Computed maximum shift of a host atom and gap between filled and empty levels for point defects in crystals that contain cadmium

Each row of the table is one of 15 point defects in crystals that contain cadmium. The columns give the maximum shift of a host atom and gap between filled and empty levels. These are results of PBEsol calculations in VASP.

\begin{tabular}{lrrrr}
\hline
crystal & crystal structure & defect & max. shift of a host atom (Å) & gap between filled and empty levels (eV) \\
\hline
MgGa4CdO8 & F-43m & O vacancy (next to 3 Ga and 1 Mg), cell of 27 atoms & 0.04 & 0.91 \\
ZnCd3SeS3 & R3m & Cu interstitial, cell of 33 atoms & 0.11 & 0.00 \\
KCdSb & P4/nmm & Sb-on-Cd antisite, cell of 24 atoms & 0.12 & 0.00 \\
MgCdSn2O6 & R3 & Cd-on-Sn antisite (site 2 of 2), cell of 40 atoms & 0.13 & 0.24 \\
Cd4Te2SeS & Pmm2 & Se-on-Te antisite, cell of 32 atoms & 0.14 & 0.39 \\
NaCdP & P6\_3mc & Na vacancy, cell of 23 atoms & 0.15 & 0.00 \\
Zn3CdHg3Te7 & R3m & Hg-on-Zn antisite (site 3 of 3), cell of 42 atoms & 0.16 & 0.00 \\
ZnCd5Te3Se3 & Cm & Se-on-Te antisite (next to 3 Cd and 1 Zn), cell of 36 atoms & 0.16 & 0.36 \\
ZnCd2Te2S & P3m1 & Te-on-Cd antisite (next to 3 S and 1 Te), cell of 24 atoms & 0.18 & 0.38 \\
ZnCd3S4 & P-43m & Cd interstitial, cell of 33 atoms & 0.20 & 0.92 \\
Zn6CdHgS8 & P3m1 & S vacancy (site 1 of 8), cell of 47 atoms & 0.53 & 0.83 \\
Zn3CdO4 & Amm2 & O interstitial, cell of 33 atoms & 0.57 & 0.48 \\
Cd2AsI & R3m & As-on-I antisite, cell of 28 atoms & 0.58 & 0.00 \\
CdO & zinc blende & H interstitial, cell of 33 atoms & 0.58 & 0.00 \\
Cd6TeSe5 & Cm & Se vacancy (site 3 of 5), cell of 23 atoms & 1.05 & 0.77 \\
\hline
\end{tabular}

The Se vacancy in Cd6TeSe5 has the largest maximum shift of a host atom, with 1.05 Å. The O vacancy in MgGa4CdO8 has the smallest, with 0.04 Å. The maximum shift of a host atom does not tell us much about the gap between filled and empty levels here. The O interstitial in Zn3CdO4 (0.57 Å) and the As-on-I antisite in Cd2AsI (0.58 Å) are close in maximum shift of a host atom. In gap between filled and empty levels they are far apart, at 0.48 eV and 0.00 eV.